Here are 11 crystals that contain sodium with their densities of states near the Fermi level, calculated with LDA using VASP. These calculations start from structures that had already been relaxed with PBE. Unlike the other columns, the mean atomic mass is simply worked out from the formula.

| crystal | mean atomic mass (u) | DOS within 0.2 eV of the Fermi level (states/eV per atom) |
|---|---|---|
| NaLaRu2O6 (P4/mmm) | 46 | 0.74 |
| CsNaNbSe2 (P3m1) | 81 | 0.56 |
| RbNaNbSe2 (P3m1) | 72 | 0.54 |
| KNaNbSe2 (P3m1) | 63 | 0.53 |
| NaLaVO4 (I4mm) | 40 | 0.50 |
| Na2MnSnTe4 (Cm) | 91 | 0.43 |
| NaSr2CBr (P4mm) | 58 | 0.36 |
| NaHg2 (P6/mmm) | 141 | 0.34 |
| Na2Au3 (Immm) | 127 | 0.23 |
| Na2CdPb (F-43m) | 91 | 0.23 |
| KNaAu2 (P4/mmm) | 114 | 0.15 |

There is a tendency for a higher density of states near the Fermi level to come with a lower mean atomic mass. Compare CsNaNbSe2 with NaLaVO4. The density of states near the Fermi level of CsNaNbSe2 is higher (0.56 states/eV per atom against 0.50 states/eV per atom), and still its mean atomic mass of 81 u is higher than that of NaLaVO4, which is 40 u. Likewise, RbNaNbSe2 has a higher density of states near the Fermi level than NaSr2CBr, 0.54 states/eV per atom against 0.36 states/eV per atom, but a higher mean atomic mass, 72 u against 58 u. Down the group, the density of states near the Fermi level increases step by step: KNaNbSe2 0.53 states/eV per atom, RbNaNbSe2 0.54 states/eV per atom, CsNaNbSe2 0.56 states/eV per atom. The 3 crystals that contain selenium have a mean density of states near the Fermi level of 0.54 states/eV per atom, and the others one of 0.37 states/eV per atom.